Crystals that contain tellurium: maximum zone-centre phonon frequency without LO shift and band gap

The values in the table are not measured but calculated: maximum zone-centre phonon frequency without LO shift and band gap for 10 crystals that contain tellurium, obtained with LDA in VASP.

```
crystal        structure  max. phonon at Γ, no LO shift (cm⁻¹)  band gap (eV)
CsSc3Au2Te6         C2/m                                245.02          0.000
GaInAg2Te4          Fmm2                                210.61          0.000
MgTe         zinc blende                                245.22          2.389
WTeSe              P-6m2                                297.51          0.764
In2CdTe4             I-4                                178.90          0.737
LiInTeO             Pmm2                                453.18          0.000
HgTe         zinc blende                                116.42          0.000
InMo3Te3          P6_3/m                                276.39          0.000
CdSnTeSe            Pmm2                                138.09          0.000
Na2Au2TeSe          P4mm                                181.01          0.000
```

In this set, no crystal has a maximum zone-centre phonon frequency without LO shift above that of LiInTeO (453.18 cm⁻¹), and none has one below that of HgTe (116.42 cm⁻¹). Knowing the maximum zone-centre phonon frequency without LO shift of a crystal here tells us little about its band gap.